Results for aluminium vacancies: density of states near the Fermi level and defect formation energy

The density of states near the Fermi level and defect formation energy of 16 aluminium vacancies were computed at the PBEsol level with VASP. The table below collects the results.

| crystal | crystal structure | defect | DOS within 0.4 eV of the Fermi level (states/eV per atom) | defect formation energy (eV) |
|---|---|---|---|---|
| Mg2AlIn | P2/m | Al vacancy, cell of 31 atoms | 0.40 | 0.54 |
| Al5NiCu | R3m | Al vacancy (site 3 of 5), cell of 27 atoms | 0.41 | 0.89 |
| HfAl3 | I4/mmm | Al vacancy (site 2 of 3), cell of 31 atoms | 0.31 | 1.37 |
| TaNbAl12Mo2 | Pmmm | Al vacancy (site 2 of 6), cell of 31 atoms | 0.34 | 1.24 |
| Ta2NbAl12W | Pmmm | Al vacancy (site 6 of 6), cell of 31 atoms | 0.25 | 2.11 |
| AlB2As2P | P3m1 | Al vacancy (site 2 of 2), cell of 47 atoms | 0.10 | -0.59 |
| Al4Cu | Immm | Al vacancy (next to 8 Al and 4 Cu), cell of 34 atoms | 0.39 | 0.48 |
| AlRu | R-3m | Al vacancy, −1.5% biaxial strain in the (111) plane, cell of 31 atoms | 0.81 | 3.13 |
| ZrAl2 | P6_3/mmc | Al vacancy (site 2 of 2), cell of 35 atoms | 0.51 | 2.15 |
| AlB2AsP2 | Cm | Al vacancy, +3% biaxial strain in the (10-10) plane, cell of 23 atoms | 0.16 | -0.83 |
| TiTaAl6 | P4/mmm | Al vacancy (next to 8 Al and 4 Ta), cell of 31 atoms | 0.44 | 2.38 |
| Al5Ag3 | Amm2 | Al vacancy (site 1 of 4), cell of 31 atoms | 0.33 | 0.60 |
| AlGaBi2 | P3m1 | Al vacancy, cell of 35 atoms | 0.24 | 0.86 |
| Hf4AlGaN2 | P-6m2 | Al vacancy, cell of 31 atoms | 0.40 | 3.22 |
| AlCu | P4/mmm | Al vacancy, cell of 31 atoms | 0.28 | 0.35 |
| Ti2NbAl12Mo | Pmmm | Al vacancy (site 3 of 6), cell of 31 atoms | 0.40 | 2.37 |

Crystals with a higher density of states near the Fermi level mostly had a higher defect formation energy as well. Against this tendency, the defect formation energy of the Al vacancy in Mg2AlIn (0.54 eV) was lower than that of the Al vacancy in Ta2NbAl12W (2.11 eV), even though its density of states near the Fermi level was higher (0.40 states/eV per atom against 0.25 states/eV per atom). The comparison of the Al vacancy in ZrAl2 with the Al vacancy in Hf4AlGaN2 gave another exception. The Al vacancy in ZrAl2 had the higher density of states near the Fermi level, at 0.51 states/eV per atom against 0.40 states/eV per atom, and yet its defect formation energy was lower, at 2.15 eV against 3.22 eV. The Al vacancy in Hf4AlGaN2 had the highest defect formation energy in the table (3.22 eV), and the Al vacancy in AlB2AsP2 had the lowest defect formation energy (-0.83 eV). Defect energies were given for neutral defects, with atoms exchanged with the pure elements.